**Table of volume per atom, formation energy, net spin moment per atom and density for crystals of three elements**

All values in the table were calculated with rVV10 in the unnamed code and give the volume per atom, formation energy, net spin moment per atom and density of 8 crystals of three elements.

```json
[
  {"crystal": "TiFeCl6 (R3)", "volume per atom (Å³)": 23.1, "formation energy (eV/atom)": -1.44, "net moment per atom (μB)": 0.5, "density (g/cm³)": 2.85},
  {"crystal": "VMoCl6 (P-31m)", "volume per atom (Å³)": 23.6, "formation energy (eV/atom)": -1.25, "net moment per atom (μB)": 0.5, "density (g/cm³)": 3.16},
  {"crystal": "ZnFeO2 (P4mm)", "volume per atom (Å³)": 11.0, "formation energy (eV/atom)": -1.00, "net moment per atom (μB)": 0.8, "density (g/cm³)": 5.77},
  {"crystal": "CdFeBr4 (C2/m)", "volume per atom (Å³)": 27.5, "formation energy (eV/atom)": -0.88, "net moment per atom (μB)": 0.7, "density (g/cm³)": 4.91},
  {"crystal": "VSnSe4 (P2/m)", "volume per atom (Å³)": 24.2, "formation energy (eV/atom)": -0.41, "net moment per atom (μB)": 0.0, "density (g/cm³)": 5.56},
  {"crystal": "MnPSe3 (C2/m)", "volume per atom (Å³)": 24.0, "formation energy (eV/atom)": -0.19, "net moment per atom (μB)": 1.0, "density (g/cm³)": 4.47},
  {"crystal": "CdCoSe2 (P-4m2)", "volume per atom (Å³)": 24.3, "formation energy (eV/atom)": -0.01, "net moment per atom (μB)": 0.7, "density (g/cm³)": 5.64},
  {"crystal": "ZnCoTe2 (P-4m2)", "volume per atom (Å³)": 26.0, "formation energy (eV/atom)": 0.00, "net moment per atom (μB)": 0.0, "density (g/cm³)": 6.06}
]
```

ZnCoTe2 has the highest density in the table (6.06 g/cm³), and TiFeCl6 has the lowest density (2.85 g/cm³). In general, the density is higher for crystals whose formation energy is higher. Compared with ZnFeO2, MnPSe3 has the higher formation energy (−0.19 eV/atom against −1.00 eV/atom), yet its density is lower, at 4.47 g/cm³ against 5.77 g/cm³.